We ran MACE-MPA-0 calculations in MACE for 9 crystals of space group Cm, and the table shows the resulting mean nearest-neighbour distance and density. The mean atomic mass is not a calculated result. It follows directly from the formula.

| crystal | mean nearest-neighbour distance (Å) | density (g/cm³) | mean atomic mass (u) |
|---|---|---|---|
| Al3In2P4N | 2.27 | 3.7 | 45 |
| AlInAsP | 2.48 | 4.1 | 62 |
| AlGaInSbN2 | 2.18 | 5.6 | 60 |
| AlGa5P6 | 2.38 | 3.7 | 47 |
| Sc3AlB2N6 | 1.70 | 3.1 | 22 |
| KScCd2F8 | 2.12 | 3.4 | 38 |
| In5SbAs4 | 2.70 | 5.3 | 100 |
| HfGePb2N4 | 2.03 | 8.9 | 90 |
| NbVO5 | 1.80 | 3.9 | 32 |

On the whole, mean atomic mass and mean nearest-neighbour distance rise together here: a higher mean atomic mass usually comes with a larger mean nearest-neighbour distance. The trend does not hold for HfGePb2N4 and Al3In2P4N. HfGePb2N4 has a higher mean atomic mass than Al3In2P4N (90 u and 45 u). Its mean nearest-neighbour distance of 2.03 Å is still smaller than the 2.27 Å of Al3In2P4N.